Calculations with AM05 in SIESTA gave the density of states near the Fermi level, mean nearest-neighbour distance and density shown below for 12 crystals that contain manganese. The mean atomic mass is not a calculated result. It follows from the chemical formula.

| crystal | mean atomic mass (u) | DOS within 0.2 eV of the Fermi level (states/eV per atom) | mean nearest-neighbour distance (Å) | density (g/cm³) |
|---|---|---|---|---|
| MnInNi2 (Heusler) | 71.8 | 0.678 | 2.589 | 8.9 |
| Mn2NCl (P3m1) | 39.8 | 0.801 | 1.950 | 5.3 |
| MnZnSeS (R3m) | 57.8 | 0.160 | 2.558 | 5.5 |
| Mn3GaN (Pm-3m) | 49.7 | 0.685 | 2.020 | 7.9 |
| MnCo2Si (Heusler) | 50.2 | 0.319 | 2.408 | 7.8 |
| VMnP2 (Pmn2_1) | 42.0 | 0.751 | 2.301 | 5.8 |
| MnCrP8 (C2) | 35.5 | 0.322 | 2.220 | 4.0 |
| SrMnNO2 (P4/mmm) | 37.7 | 0.327 | 2.033 | 5.7 |
| MnSe (zinc blende) | 67.0 | 0.252 | 2.540 | 4.4 |
| MnFe2 (Fmmm) | 55.5 | 1.170 | 2.390 | 8.6 |
| MnBi (NiAs type) | 132.0 | 0.491 | 2.821 | 10.0 |
| MnNi2Sn (Heusler) | 72.8 | 0.646 | 2.590 | 9.0 |

As a rule, the density is higher for the crystals whose mean atomic mass is higher. The tendency does not hold for MnSe and Mn3GaN. Although MnSe has the higher mean atomic mass, 67.0 u against 49.7 u, its density of 4.4 g/cm³ is lower than the 7.9 g/cm³ of Mn3GaN. Although the atoms of MnSe are heavier than those of Mn3GaN, MnSe has the lower density. Its volume per atom is 25.2 Å³, against 10.4 Å³ for Mn3GaN. Since density is mean atomic mass divided by volume per atom, this volume difference accounts for the result. Likewise, MnZnSeS and MnCo2Si do not follow the tendency: although the mean atomic mass of MnZnSeS (57.8 u) is higher than that of MnCo2Si (50.2 u), the density of MnZnSeS (5.5 g/cm³) is lower than that of MnCo2Si (7.8 g/cm³). MnZnSeS has the heavier atoms but is the less dense of the two. The reason is the room its atoms take up, with a volume per atom of 17.4 Å³ against 10.7 Å³ for MnCo2Si. Density is mean atomic mass over volume per atom, so the larger volume outweighs the higher mass. The density is highest for MnBi, at 10.0 g/cm³, and lowest for MnCrP8, at 4.0 g/cm³.